Exercise: maximum shift of a host atom, defect formation energy and outward shift of the neighbours of point defects in crystals that contain niobium

Below are 7 point defects in crystals that contain niobium. Their maximum shift of a host atom, defect formation energy and outward shift of the neighbours were computed at the PET-MAD-S 1.6 level with UPET.

```
crystal     crystal structure                                                                       defect  max. shift of a host atom (Å)  defect formation energy (eV)  mean outward shift of neighbours (Å)
Nb4PC2S                 P-6m2  S-on-P antisite, +2.4% biaxial strain in the (0001) plane, cell of 32 atoms                            0.0                        -0.309                                  0.03
Zr3HfNb2N6              P-6m2                                          Zr-on-Hf antisite, cell of 48 atoms                            0.0                        -0.072                                  0.02
NbWMo                    P3m1                                           Nb-on-W antisite, cell of 27 atoms                            0.0                        -0.009                                  0.03
Ta3NbC4                  Pmmm                                    C vacancy (site 1 of 3), cell of 31 atoms                            0.0                         0.587                                  0.04
Ta5NbC3N3                Imm2                             C-on-N antisite (next to 5 Ta), cell of 36 atoms                            0.0                         2.068                                  0.00
NbVC                     P3m1                                                  C vacancy, cell of 26 atoms                            0.1                         2.488                                  0.07
TiTaNbN3                 Pmm2                                                 Ta vacancy, cell of 23 atoms                            0.1                         4.198                                  0.10
```

For the Ta vacancy in TiTaNbN3 the outward shift of the neighbours is 0.10 Å, the largest value in the table. For the C-on-N antisite in Ta5NbC3N3 it is 0.00 Å, the smallest value. A tendency appears when we sort by the outward shift of the neighbours. As the outward shift of the neighbours becomes larger, the maximum shift of a host atom mostly becomes larger.

All defects here carry no charge. The energies refer to exchange of atoms with the pure elements.